**The volume per atom, density and formation energy of crystals that contain scandium**

The table below lists the volume per atom, density and formation energy of 9 crystals that contain scandium, which we calculate with PET-OMat-S in UPET 0.3.1. The formula fixes the mean atomic mass, so this column does not depend on the calculations.

```json
[
  {"crystal": "ScHf3N4 (Pm-3m)", "volume per atom (Å³)": 11.585, "density (g/cm³)": 11.40, "mean atomic mass (u)": 80, "formation energy (eV/atom)": -1.898},
  {"crystal": "ScHfFe4 (F-43m)", "volume per atom (Å³)": 14.066, "density (g/cm³)": 8.79, "mean atomic mass (u)": 74, "formation energy (eV/atom)": -0.296},
  {"crystal": "NaScBi2Sb2 (Pm)", "volume per atom (Å³)": 28.914, "density (g/cm³)": 6.98, "mean atomic mass (u)": 122, "formation energy (eV/atom)": -0.292},
  {"crystal": "Y3Sc2InN6 (P3m1)", "volume per atom (Å³)": 13.358, "density (g/cm³)": 5.75, "mean atomic mass (u)": 46, "formation energy (eV/atom)": -1.472},
  {"crystal": "YScSn (I4/mmm)", "volume per atom (Å³)": 26.692, "density (g/cm³)": 5.24, "mean atomic mass (u)": 84, "formation energy (eV/atom)": -0.668},
  {"crystal": "Sc3GaN4 (P4/mmm)", "volume per atom (Å³)": 11.191, "density (g/cm³)": 4.83, "mean atomic mass (u)": 33, "formation energy (eV/atom)": -1.450},
  {"crystal": "Sc7GaN8 (P2/m)", "volume per atom (Å³)": 11.346, "density (g/cm³)": 4.54, "mean atomic mass (u)": 31, "formation energy (eV/atom)": -1.713},
  {"crystal": "Sc2GaBN4 (P3m1)", "volume per atom (Å³)": 11.954, "density (g/cm³)": 3.93, "mean atomic mass (u)": 28, "formation energy (eV/atom)": -0.857},
  {"crystal": "Sc6AlGaC2 (P4/mmm)", "volume per atom (Å³)": 18.200, "density (g/cm³)": 3.56, "mean atomic mass (u)": 39, "formation energy (eV/atom)": -0.654}
]
```

The volume per atom ranges from 11.191 Å³ for Sc3GaN4 to 28.914 Å³ for NaScBi2Sb2. Where the formation energy is higher, the volume per atom is mostly larger too. Compared with YScSn, ScHfFe4 has a higher formation energy, −0.296 eV/atom against −0.668 eV/atom, but a volume per atom that is smaller, 14.066 Å³ against 26.692 Å³. Averaged over the 5 crystals that contain nitrogen, the volume per atom is 11.887 Å³, compared with 21.968 Å³ for the rest.